**Computed density of states near the Fermi level and change in volume per atom of selected point defects in crystals that contain titanium**

Listed here are the density of states near the Fermi level and change in volume per atom of 16 point defects in crystals that contain titanium, as obtained from PBE calculations run in CP2K.

| crystal | crystal structure | defect | DOS within 0.4 eV of the Fermi level (states/eV per atom) | change in volume (%) |
|---|---|---|---|---|
| HfTiSi2Ge2 | F222 | 16.7% W | 0.330 | -1.575 |
| TiTaSi2C4 | P3m1 | 12.5% P | 0.291 | -0.503 |
| Ti2TaSiC2 | P-6m2 | 25% W | 0.401 | -0.149 |
| Hf2TiC3 | P2/m | 12.5% Sc | 0.173 | 0.046 |
| Hf2Ti3N5 | R-3m | 6.67% C | 0.378 | 0.536 |
| TiCoSi | P-62m | 11.1% Ge | 0.751 | 0.826 |
| TiTaSi2 | R-3m | 14.3% Zr | 0.530 | 1.027 |
| TiTaNb4N6 | P3m1 | 16.7% C | 0.368 | 1.175 |
| Ti6AlGaC2 | P4/mmm | 16.7% Mg | 0.703 | 1.684 |
| Ti2PtIrSi4 | Pm | 25% Hf, +1.5% biaxial strain in the (100) plane | 0.438 | 1.742 |
| Ti3Mo3Si2C4 | P3m1 | 16.7% Hf | 0.453 | 1.745 |
| Ti4AlSi3 | I4/mmm | 25% Ta | 0.578 | 1.928 |
| TiMn2 | P6_3/mmc | 25% Hf | 1.347 | 2.711 |
| Ti4CN3 | Pmmm | 16.7% Cl | 0.451 | 8.372 |
| TiMo3N4 | P-3m1 | 25% S | 0.537 | 10.588 |
| TiN | rock salt | 25% S | 0.588 | 14.898 |

If one sorts the crystals by density of states near the Fermi level, the change in volume per atom mostly increases along with it: a higher density of states near the Fermi level tends to come with a larger change in volume per atom. Compare TiCoSi with 11.1% Ge with Ti4CN3 with 16.7% Cl. The density of states near the Fermi level of TiCoSi with 11.1% Ge is higher (0.751 states/eV per atom against 0.451 states/eV per atom), while its change in volume per atom is smaller (0.826 % against 8.372 %), contrary to the tendency. Although TiTaSi2 with 14.3% Zr and TiMo3N4 with 25% S agree closely in density of states near the Fermi level (0.530 states/eV per atom, 0.537 states/eV per atom), they differ clearly in change in volume per atom (1.027 %, 10.588 %). The highest density of states near the Fermi level in the table belongs to TiMn2 with 25% Hf, at 1.347 states/eV per atom. The lowest belongs to Hf2TiC3 with 12.5% Sc, at 0.173 states/eV per atom. The 3 crystals that contain hafnium have a mean density of states near the Fermi level of 0.294 states/eV per atom. For the others, the mean is 0.572 states/eV per atom.